The following table covers 12 crystals that contain gallium. It shows their calculated mean nearest-neighbour distance, shear modulus and longitudinal speed of sound, obtained with PET-OMAD-S in UPET 0.3.1.

| crystal | structure | mean nearest-neighbour distance (Å) | shear modulus (GPa) | longitudinal speed of sound (km/s) |
|---|---|---|---|---|
| GaAlN2 | R-3m | 2.05 | 160 | 8.9 |
| Sc2GaBiN4 | C2/m | 2.19 | 87 | 6.3 |
| AlGaIn2N4 | P3m1 | 1.98 | 68 | 6.4 |
| GaIn3N4 | P-43m | 2.04 | 60 | 5.7 |
| Ga3In2AsN6 | P3m1 | 1.99 | 45 | 5.7 |
| Al6Ga4In2As3P9 | P1 | 2.39 | 38 | 5.8 |
| Ga3AlAs4 | P-4m2 | 2.45 | 37 | 4.8 |
| AlGaSbP | I-4m2 | 2.46 | 33 | 5.0 |
| Ga4Cu2AsPSe4 | C222 | 2.37 | 31 | 4.5 |
| AlGaIn2As4 | Cm | 2.50 | 29 | 4.4 |
| CaAl2Ga2 | P-3m1 | 2.68 | 17 | 4.4 |
| GaBiSbP | Pmm2 | 2.60 | 14 | 3.0 |

GaAlN2 has the highest longitudinal speed of sound in the table, 8.9 km/s. At the other end, GaBiSbP has the lowest longitudinal speed of sound, 3.0 km/s. Sorting the rows by longitudinal speed of sound reveals a pattern. Crystals whose longitudinal speed of sound is higher tend to have a shear modulus that is higher, though not in every case. The tendency does not hold everywhere. Take Al6Ga4In2As3P9 and GaIn3N4. The longitudinal speed of sound of Al6Ga4In2As3P9 is 5.8 km/s and that of GaIn3N4 is 5.7 km/s, so Al6Ga4In2As3P9 has the higher longitudinal speed of sound. Even so, the shear modulus of Al6Ga4In2As3P9 is lower than that of GaIn3N4, 38 GPa compared with 60 GPa. Of the crystals in the table, 5 contain nitrogen. These have a mean longitudinal speed of sound of 6.6 km/s. The other crystals have a mean of 4.6 km/s.